### Table of effective hole mass and density for crystals that contain lanthanum

For 12 crystals that contain lanthanum, the table gives the effective hole mass and density as calculated with PBE in VASP 6.6.1.

| crystal | structure | hole mass (mₑ) | density (g/cm³) |
|---|---|---|---|
| Na2LaLuS4 | C2/m | 0.67 | 4.243 |
| Cs2LaLuS4 | C2/m | 0.68 | 4.807 |
| CaLaAlO4 | I4mm | 1.40 | 5.193 |
| LaScAl2O6 | P4/mmm | 0.77 | 5.339 |
| LaScO3 | P2/m | 1.54 | 5.358 |
| LaLuSc2O6 | P4/mmm | 0.68 | 6.316 |
| La2ScGaO6 | P4/mmm | 0.80 | 6.342 |
| Ba2LaTaO6 | R-3 | 2.65 | 6.917 |
| Ba2LaTaO6 | C2/m | 1.80 | 6.974 |
| LaAl2BiO6 | P4/nbm | 1.02 | 7.463 |
| LaLu2SbO6 | R32 | 2.15 | 8.023 |
| LaLuTa2O8 | C2 | 1.98 | 8.549 |

- The density ranges from 4.243 g/cm³ for Na2LaLuS4 to 8.549 g/cm³ for LaLuTa2O8.
- In most cases, a higher density goes together with a larger effective hole mass.
- The tendency does not hold for LaLuSc2O6 and CaLaAlO4. With 6.316 g/cm³ against 5.193 g/cm³, LaLuSc2O6 has the higher density, yet its effective hole mass (0.68 mₑ) is smaller than that of CaLaAlO4 (1.40 mₑ).
- Compare Ba2LaTaO6 (R-3) and Ba2LaTaO6 (C2/m): almost equal in density (6.917 g/cm³, 6.974 g/cm³), they part clearly in effective hole mass (2.65 mₑ, 1.80 mₑ).
- Averaging the density gives 7.480 g/cm³ over the 3 crystals that contain tantalum and 5.898 g/cm³ over the others.